Results for single layers: energy above the bulk and minimum direct gap

Calculated values of energy above the bulk and minimum direct gap are reported here for 10 single layers. All calculations used rev-vdW-DF2 as implemented in VASP.

| crystal | energy above the bulk (J/m²) | minimum direct gap (eV) |
|---|---|---|
| InSbTe2Se | 0.341 | 0.607 |
| ScGe2SbSe5 | 0.398 | 0.770 |
| W3TeSe2S3 | 0.390 | 1.702 |
| GaInTeSe | 0.333 | 1.381 |
| La2GeI2 | 0.207 | 0.397 |
| BSb | 0.290 | 0.359 |
| SiC | 0.438 | 2.524 |
| GaSb3Te2SeS3 | 0.339 | 0.579 |
| Ge2BiSb3Te8 | 0.378 | 0.558 |
| ZrI2 | 0.251 | 0.567 |

The data show a tendency for energy above the bulk to increase with minimum direct gap: entries with a larger minimum direct gap mostly have a higher energy above the bulk. The tendency does not hold for GaInTeSe compared with Ge2BiSb3Te8. With minimum direct gap values of 1.381 eV and 0.558 eV, their energies above the bulk are 0.333 J/m² and 0.378 J/m², so the energy above the bulk of GaInTeSe is lower.